The values of band gap and maximum atomic spin moment below were calculated, not measured. They cover 7 sheets that contain manganese and were obtained with HSE06 in VASP. Structure relaxation was done separately, with PBEsol.

| crystal | band gap (eV) | max. spin moment of an atom (μB) |
|---|---|---|
| MnCl2 | 4.5 | 4.56 |
| MnBiSbTe4 | 1.1 | 4.43 |
| MnFeP2Se6 | 0.0 | 4.39 |
| Mn2TeSe | 0.0 | 2.88 |
| MnFeTe2 | 0.0 | 3.79 |
| MnFeP2O6 | 0.0 | 4.54 |
| MnFeP2S6 | 0.0 | 4.40 |

Crystals with a larger band gap mostly have a larger maximum atomic spin moment as well. MnBiSbTe4 and MnFeP2O6 go against the tendency. The band gap is larger for MnBiSbTe4, at 1.1 eV against 0.0 eV. Its maximum atomic spin moment is still smaller, at 4.43 μB against 4.54 μB. The mean maximum atomic spin moment is 3.70 μB among the 3 crystals that contain tellurium. It is 4.47 μB among the others.